This table shows the minimum direct gap, ionisation energy and electron affinity of 15 films with (100) faces. None of the values is measured: all were calculated in GPAW with r2SCAN. Before these calculations, the structures had been relaxed with another method, PBEsol.

\begin{tabular}{lrrrrr}
\hline
crystal & crystal structure & film & minimum direct gap (eV) & ionisation energy (eV) & electron affinity (eV) \\
\hline
Ba5P4(100) & Pnma & 8.3 Å & 0.813 & 2.1 & 1.3 \\
Na3Li2Zn5Sb5(100) & – & 11 Å, Li at the surface & 0.362 & 4.3 & 3.9 \\
Si2GeC(100) & Pmn2\_1 & 6.7 Å & 0.931 & 5.0 & 4.6 \\
GaIn2P3(100) & I-4m2 & 6.1 Å & 1.103 & 5.4 & 4.7 \\
AlGa2As2P(100) & I-4m2 & 7.9 Å & 1.875 & 5.5 & 4.1 \\
Cd4HgTe5(100) & Imm2 & 4.6 Å & 2.176 & 5.5 & 3.3 \\
Ga2InP3(100) & Imm2 & 7.9 Å & 1.676 & 5.6 & 4.0 \\
AlGa2AsP2(100) & I-4m2 & 7.8 Å & 1.982 & 5.6 & 4.2 \\
Al5As4P(100) & Imm2 & 6.0 Å & 0.781 & 5.6 & 5.1 \\
Al4GaAs5(100) & Imm2 & 4.0 Å & 2.191 & 5.8 & 3.6 \\
Al2GaP3(100) & I-4m2 & 7.7 Å & 2.044 & 5.9 & 4.3 \\
ZrO2(100) & – & 7 Å, O at the surface & 4.007 & 6.1 & 2.2 \\
Ga2O3(100) & C2/m & 11.9 Å & 2.907 & 7.4 & 4.5 \\
TiGeO4(100) & Cmmm & 9.6 Å & 1.528 & 7.9 & 6.3 \\
ZnCdF4(100) & Cmmm & 13.9 Å & 3.143 & 8.7 & 5.6 \\
\hline
\end{tabular}

Crystals with a larger minimum direct gap tend to have a higher ionisation energy as well. We should not read too much into this tendency. For Cd4HgTe5(100) the minimum direct gap is 2.176 eV and for TiGeO4(100) it is 1.528 eV, so Cd4HgTe5(100) has the larger minimum direct gap. Its ionisation energy, however, is lower, at 5.5 eV against 7.9 eV.